The table lists the lattice parameter c, mean nearest-neighbour distance and band gap of 6 crystals of space group P3_221. All values were calculated with LDA in GPAW 26.7.0.

| crystal | c (Å) | mean nearest-neighbour distance (Å) | band gap (eV) |
|---|---|---|---|
| GeTe2 | 7.8159 | 2.631 | 0.00 |
| GeSe2 | 7.2639 | 2.376 | 0.77 |
| SiSe2 | 7.1275 | 2.290 | 1.30 |
| GeS2 | 6.8837 | 2.228 | 1.49 |
| SiS2 | 6.7062 | 2.135 | 2.07 |
| Te | 5.9164 | 2.892 | 0.00 |

Replacing one element by the next one down its group lowers the band gap each time: GeS2 1.49 eV, GeSe2 0.77 eV, GeTe2 0.00 eV. In most cases, the mean nearest-neighbour distance is smaller where the band gap is larger. This is a tendency, not a rule.